# Crystals that contain silicon: band gaps

The band gaps of 15 crystals that contain silicon were calculated with PBEsol+D3(BJ). The program was VASP. The results are in the table. The structures used here come from an earlier relaxation with PBE. The mean atomic mass needs no calculation of the crystal. The formula is enough.

```
crystal      structure  mean atomic mass (u)  band gap (eV)
Si3N4           P6_3/m                  20.0           4.11
Si3N4            Fd-3m                  20.0           3.21
SnSiO4              P2                  35.1           2.52
In2SiGeO7           Cm                  40.2           2.17
SiC           wurtzite                  20.0           2.15
Si2GeSn3O12         P2                  37.6           1.88
SiGeC14           Imm2                  16.8           1.43
SiGe2SnO8         P2/m                  35.0           1.39
ZnSiAsP            R3m                  49.8           0.00
ZnSiSbP            R3m                  61.5           0.00
ZnSiBiP            R3m                  83.4           0.00
Si2GeC             R3m                  35.2           0.00
Si2Ge2SnC         Imm2                  55.4           0.00
Si2Ge2SnC           Cm                  55.4           0.00
Li2CdSiGe2         R3m                  49.9           0.00
```

As a rule, the mean atomic mass is lower in the crystals whose band gap is larger. The rule is not strict. SnSiO4 has a larger band gap than SiGeC14 (2.52 eV against 1.43 eV). Yet its mean atomic mass is higher: 35.1 u against 16.8 u. The tendency fails for In2SiGeO7 and SiGe2SnO8 too. For In2SiGeO7, the band gap is 2.17 eV. For SiGe2SnO8, it is 1.39 eV. So In2SiGeO7 has the larger band gap. But the mean atomic mass of In2SiGeO7 is 40.2 u, and that of SiGe2SnO8 is 35.0 u. The mean atomic mass of In2SiGeO7 is therefore higher. 3 crystals in the table contain zinc. Their mean band gap is 0.00 eV. The other crystals have a mean band gap of 1.57 eV. With PBEsol+D3(BJ), calculated band gaps usually come out smaller than measured ones.